A table of shear modulus, elastic constant C13, elastic constant C33 and Poisson's ratio for crystals of space group I-42d

Here we summarize BEEF-vdW calculations in VASP of the shear modulus, elastic constant C13, elastic constant C33 and Poisson's ratio for 6 crystals of space group I-42d.

```
crystal  shear modulus (GPa)  C13 (GPa)  C33 (GPa)  Poisson's ratio
TlAgS2                  11.8      37.09         50           0.3693
InAgS2                  14.0      41.81         57           0.3641
SnO2                     5.5      12.70         15           0.3355
AlAgTe2                 15.2      33.19         50           0.3280
AlCuTe2                 23.0      37.38         67           0.2887
SiO2                    31.2      20.46         91           0.1028
```

The elastic constant C33 and the shear modulus tend to move in the same direction here, so crystals with a higher elastic constant C33 generally have a higher shear modulus. The trend does not hold for InAgS2 and AlAgTe2. With 57 GPa against 50 GPa, InAgS2 has the higher elastic constant C33, and still its shear modulus, at 14.0 GPa, is lower than that of AlAgTe2, at 15.2 GPa. The shear modulus is highest for SiO2, with 31.2 GPa, and lowest for SnO2, with 5.5 GPa.